Computed density and volume per atom for a set of crystals of space group R-3m

Calculated values (PBE, VASP 6.6.1) of the density and volume per atom for 9 crystals of space group R-3m follow. The formula alone determines the mean atomic mass given in the table.

| crystal | density (g/cm³) | volume per atom (Å³) | mean atomic mass (u) |
|---|---|---|---|
| B3As2 | 5.237 | 11.6 | 36 |
| WF3 | 5.614 | 17.8 | 60 |
| Ca2SeO | 3.677 | 19.8 | 44 |
| NaTi | 2.743 | 21.4 | 35 |
| CuSbSe4 | 6.057 | 22.9 | 84 |
| PtTeSe3 | 7.527 | 24.7 | 112 |
| Hg2Se | 9.984 | 26.6 | 160 |
| TiTe | 5.294 | 27.5 | 88 |
| NaI | 3.576 | 34.8 | 75 |

Crystals with a higher mean atomic mass mostly have a larger volume per atom as well. PtTeSe3 goes against this: its mean atomic mass is higher than that of NaI (112 u against 75 u), yet its volume per atom is smaller (24.7 Å³ against 34.8 Å³). Calculations with PBE usually overestimate volumes slightly. The densities are therefore slightly too low.